## A survey of crystals of three elements: computed volume per atom, band gap and density

The table below collects the volume per atom, band gap and density of 7 crystals of three elements, all of which were calculated at the LAK level with VASP 6.6.1.

| crystal | structure | volume per atom (Å³) | band gap (eV) | density (g/cm³) |
|---|---|---|---|---|
| Ta2CN | P-62m | 12.07 | 0.000 | 13.34 |
| Ta2VMo3 | P4/mmm | 16.62 | 0.000 | 11.67 |
| TaRuP | half-Heusler | 16.89 | 1.002 | 10.26 |
| Al4Ru3Os | Im-3m | 13.64 | 0.000 | 9.15 |
| Ti3TlN | Pm-3m | 15.26 | 0.000 | 7.88 |
| MgPb3S4 | Pm-3m | 26.30 | 0.597 | 6.11 |
| MgCdSe2 | P3m1 | 28.50 | 2.111 | 4.29 |

The data suggest that the band gap is generally larger in crystals whose volume per atom is larger. One departure from the trend concerns MgPb3S4 and TaRuP. Although the volume per atom of MgPb3S4 is larger, at 26.30 Å³ compared with 16.89 Å³, its band gap is smaller, 0.597 eV against 1.002 eV. A similar volume per atom does not guarantee a similar band gap: Ta2VMo3 and TaRuP, with 16.62 Å³ and 16.89 Å³, have band gaps of 0.000 eV and 1.002 eV. At one end of the range of volumes per atom stands MgCdSe2 with 28.50 Å³, at the other Ta2CN with 12.07 Å³.